A computational survey of band gap and volume per atom in crystals that contain sodium

Using LDA within CP2K, we calculated the band gap and volume per atom of 8 crystals that contain sodium. The results are collected in the table.

\begin{tabular}{lrr}
\hline
crystal & band gap (eV) & volume per atom (Å³) \\
\hline
Na6SeC (P-6m2) & 0.000 & 21.166 \\
NaTiSeS (Pmm2) & 0.000 & 24.798 \\
Na6GeSe (P-6m2) & 0.000 & 25.262 \\
Na2Mg2CS (P4mm) & 0.730 & 17.578 \\
NaScSe2 (R-3m) & 1.108 & 21.710 \\
NaBiS2 (R-3m) & 1.262 & 22.792 \\
Na2Se (antifluorite) & 1.966 & 24.702 \\
NaI (rock salt) & 3.613 & 31.096 \\
\hline
\end{tabular}

A similar volume per atom does not imply a similar band gap, as the case of NaTiSeS (24.798 Å³, 0.000 eV) and Na2Se (24.702 Å³, 1.966 eV) shows. No consistent trend connects the volume per atom with the band gap in the present data. Crystals that contain selenium, 5 in number, show a mean band gap of 0.615 eV, whereas the others show a mean of 1.868 eV.